A computational survey of Young's modulus and longitudinal speed of sound in crystals of space group P4/mmm

This table collects PET-MAD-S 1.6 results for the Young's modulus and longitudinal speed of sound of 13 crystals of space group P4/mmm. I performed the calculations with UPET 0.3.1.

```
crystal    Young's modulus (GPa)  longitudinal speed of sound (km/s)
InAlN2                    357.40                                7.92
YSc2N3                    333.84                                8.57
YScN2                     318.24                                8.19
K2TaVO6                   315.51                                7.96
LuYN2                     314.73                                6.22
Al2RhRu                   297.29                                6.65
BaSrHf2O6                 259.22                                6.20
NbMo3                     200.51                                5.22
AlMo3                     171.36                                5.71
YAlIn2                     94.82                                4.21
CaSnSe2                    74.00                                4.32
SnPbF4                     61.11                                4.01
In2TeSe                    51.25                                3.31
```

Crystals with a higher longitudinal speed of sound tend to have a higher Young's modulus as well. An exception: YScN2 has a higher longitudinal speed of sound than InAlN2 (8.19 km/s against 7.92 km/s), yet its Young's modulus of 318.24 GPa is lower than the 357.40 GPa of InAlN2. The mean Young's modulus is 331.05 GPa for the 4 crystals that contain nitrogen and 169.45 GPa for those that do not. I find the highest Young's modulus for InAlN2 and the lowest for In2TeSe, at 357.40 GPa and 51.25 GPa respectively.